The table below lists the gap between filled and empty levels and defect formation energy of 7 point defects in crystals that contain hafnium, all calculated with PBE in VASP.

| crystal | crystal structure | defect | gap between filled and empty levels (eV) | defect formation energy (eV) |
|---|---|---|---|---|
| Zr2HfGeS8 | P-42m | Zr vacancy, cell of 23 atoms | 0.000 | 7.3 |
| Zr2HfTiO8 | Pm | O vacancy (site 5 of 8), cell of 23 atoms | 0.696 | 4.6 |
| HfTiS4 | – | Hf-on-Ti antisite, sheet, cell of 36 atoms | 0.526 | -0.9 |
| Hf3TeS5 | – | Hf vacancy (6-fold site), sheet, cell of 26 atoms | 0.856 | 6.0 |
| HfSi2SnO8 | Cmm2 | O vacancy (site 3 of 4), cell of 23 atoms | 2.259 | 4.3 |
| ZrHf2Si4SnO16 | Immm | Si vacancy (site 2 of 2), cell of 23 atoms | 0.016 | 11.9 |
| HfGeO4 | Cmmm | Li interstitial, cell of 25 atoms | 0.000 | -0.5 |

No clear pattern connects gap between filled and empty levels with defect formation energy across the table. Splitting the table, the 3 entries that contain zirconium come out at a mean gap between filled and empty levels of 0.237 eV, compared with 0.910 eV for the remainder. Defects are treated as neutral, with energies taken relative to the pure elements as the source and sink of atoms.